For 10 films with (11-20) faces that contain carbon, the surface energy and mean nearest-neighbour distance were calculated with PBEsol, using GPAW 26.7.0, and are collected in the table below.

| crystal | crystal structure | film | surface energy (J/m²) | mean nearest-neighbour distance (Å) |
|---|---|---|---|---|
| Sc2SeC(11-20) | R3m | 5.6 Å | 0.8 | 2.20 |
| TiTaC2(11-20) | R-3m | 6.2 Å | 3.9 | 2.08 |
| TaNbC2(11-20) | P-6m2 | 5.5 Å | 2.3 | 2.07 |
| K2PtC2(11-20) | P-3m1 | 10.2 Å | 0.4 | 2.02 |
| Ga3InC3(11-20) | P-6m2 | 3.4 Å | 1.2 | 1.98 |
| V2C(11-20) | CdI2 type | 5.7 Å | 3.8 | 1.96 |
| Si2GeC(11-20) | P6_3mc | 3.4 Å | 0.5 | 1.93 |
| WSiC2(11-20) | R3m | 4.6 Å | 2.2 | 1.87 |
| VSiC2(11-20) | R3m | 4.6 Å | 2.3 | 1.84 |
| LiBC(11-20) | P6_3/mmc | 6.9 Å | 3.0 | 1.73 |

The mean nearest-neighbour distance ranges from 1.73 Å for LiBC(11-20) to 2.20 Å for Sc2SeC(11-20). The mean nearest-neighbour distance does not rise or fall with the surface energy in any consistent manner here.